Crystals of space group Pm that contain sulfur and their density and mean nearest-neighbour distance

This page gathers density and mean nearest-neighbour distance for 10 crystals of space group Pm that contain sulfur. None of these numbers are measured. They come from Stillinger-Weber calculations run in LAMMPS. Unlike the other columns, the mean atomic mass is taken from the formula and not from the calculations.

| crystal | density (g/cm³) | mean atomic mass (u) | mean nearest-neighbour distance (Å) |
|---|---|---|---|
| Hg4TeSeS2 | 8.023 | 134.1 | 2.58 |
| Hg4Se3S | 8.132 | 133.9 | 2.59 |
| Zn4SeS3 | 4.385 | 54.6 | 2.36 |
| Cd8Se7S | 5.640 | 92.8 | 2.60 |
| Zn5Hg3S8 | 5.664 | 74.1 | 2.38 |
| Zn4TeSeS2 | 4.824 | 66.5 | 2.41 |
| Zn2CdHgSe2S2 | 5.815 | 83.2 | 2.44 |
| ZnCd7Te4Se2S2 | 5.624 | 99.0 | 2.60 |
| Cd3HgS4 | 5.551 | 83.3 | 2.53 |
| Cd4TeSeS2 | 5.408 | 90.0 | 2.57 |

If you compare pairs of crystals, the one with the larger mean nearest-neighbour distance mostly also has the higher mean atomic mass. An example that breaks the pattern: Cd8Se7S (mean nearest-neighbour distance 2.60 Å, mean atomic mass 92.8 u) and Hg4TeSeS2 (mean nearest-neighbour distance 2.58 Å, mean atomic mass 134.1 u). Although the mean nearest-neighbour distance of Cd8Se7S is larger, its mean atomic mass is lower. Here is a clean group trend in mean nearest-neighbour distance, increasing at every step: Zn4TeSeS2 2.41 Å, Cd4TeSeS2 2.57 Å, Hg4TeSeS2 2.58 Å.